## Comparing mean nearest-neighbour distance and formation energy across crystals of space group Pm

This table gives calculated mean nearest-neighbour distance and formation energy for 15 crystals of space group Pm. All values come from MACE-MPA-0 calculations that we run in MACE 0.3.16.

| crystal | mean nearest-neighbour distance (Å) | formation energy (eV/atom) |
|---|---|---|
| YScAlN3 | 2.138 | -1.463 |
| Ba2GeTeSe2S | 2.634 | -1.311 |
| Ta4CoNi3Si4 | 2.397 | -0.707 |
| NaLiMn2Se4 | 2.462 | -0.584 |
| Ti3NiSi4 | 2.423 | -0.583 |
| NiPdRu2Si4 | 2.399 | -0.549 |
| Co2PdPtSi3Ge | 2.348 | -0.528 |
| Al2GaInPN3 | 1.966 | -0.511 |
| Pd3PtSiGe3 | 2.491 | -0.491 |
| Ni4Pd4Si5Ge3 | 2.367 | -0.453 |
| Ni3PdSi2Ge2 | 2.357 | -0.414 |
| CoPd2PtGe4 | 2.449 | -0.398 |
| SiGeSnN4 | 1.813 | -0.294 |
| Ga2SbP | 2.458 | -0.250 |
| Co2Cu3Ag | 2.530 | 0.213 |

Co2Cu3Ag has the highest formation energy in the table (0.213 eV/atom), and YScAlN3 has the lowest formation energy (-1.463 eV/atom). For this set of crystals, knowing the formation energy tells us little about the mean nearest-neighbour distance.